The band gaps of selected crystals that contain gallium, as calculated

What follows is a table of band gaps for 15 crystals that contain gallium, computed with GPAW at the LDA level. The calculations start from crystal structures that had previously been relaxed with r2SCAN+D3(BJ). The mean atomic mass in the table is not a result of the calculations but follows directly from the chemical formula.

| crystal | structure | band gap (eV) | mean atomic mass (u) |
|---|---|---|---|
| Ga2TeS2 | I4_1md | 1.961 | 66 |
| AlGa3B2N6 | Cm | 1.616 | 28 |
| GaB3PN3 | Pmm2 | 1.473 | 22 |
| GaSe | P-6m2 | 0.757 | 74 |
| Ga5InSe6 | Cm | 0.582 | 78 |
| Ga4TeSe3 | Cm | 0.536 | 80 |
| Ga6In2Te3Se5 | P3m1 | 0.288 | 89 |
| GaIn3Te2S2 | P3m1 | 0.217 | 92 |
| GaIn3Se4 | Pm | 0.206 | 91 |
| Ga3In5Te8 | P3m1 | 0.181 | 113 |
| GaIn2SeS3 | P3m1 | 0.000 | 68 |
| Ga4Tl4Se7S | P3m1 | 0.000 | 105 |
| Ga6Te7Se2 | C2/m | 0.000 | 98 |
| NbGaTe2Se2 | P-6m2 | 0.000 | 96 |
| Ga5SbTe7Se2 | P3m1 | 0.000 | 101 |

Averaged over the 10 crystals that contain selenium, the band gap is 0.237 eV. For the remaining crystals the mean is 1.090 eV. As a rule, though not without exceptions, the crystals whose mean atomic mass is higher are those whose band gap is smaller. Set against GaIn2SeS3, GaIn3Te2S2 breaks the pattern: with 92 u its mean atomic mass is higher than the 68 u of GaIn2SeS3, but with 0.217 eV its band gap is larger than the 0.000 eV of GaIn2SeS3.